# Results for single layers: maximum atomic spin moment and band gap

The maximum atomic spin moment and band gap of 8 single layers were obtained from HSE06 calculations performed with the unnamed plane-wave code and are collected in the table. The crystal structures had been relaxed beforehand with rVV10.

\begin{tabular}{lrr}
\hline
crystal & max. spin moment of an atom (μB) & band gap (eV) \\
\hline
VNi3Te8 & 1.94 & 0.0 \\
CrTe2 & 3.20 & 0.0 \\
TiVP2Te6 & 2.48 & 0.0 \\
CrGa2S4 & 3.50 & 0.0 \\
MnFeH4O4 & 4.31 & 1.7 \\
MnCrAl2Cl4O4 & 3.37 & 1.9 \\
MnCl3 & 3.71 & 2.0 \\
TiGaCl6 & 0.81 & 2.2 \\
\hline
\end{tabular}

No clear relation between the band gap and the maximum atomic spin moment is apparent in this table. The 3 crystals that contain manganese have a mean maximum atomic spin moment of 3.80 μB, while the mean for the others is 2.39 μB.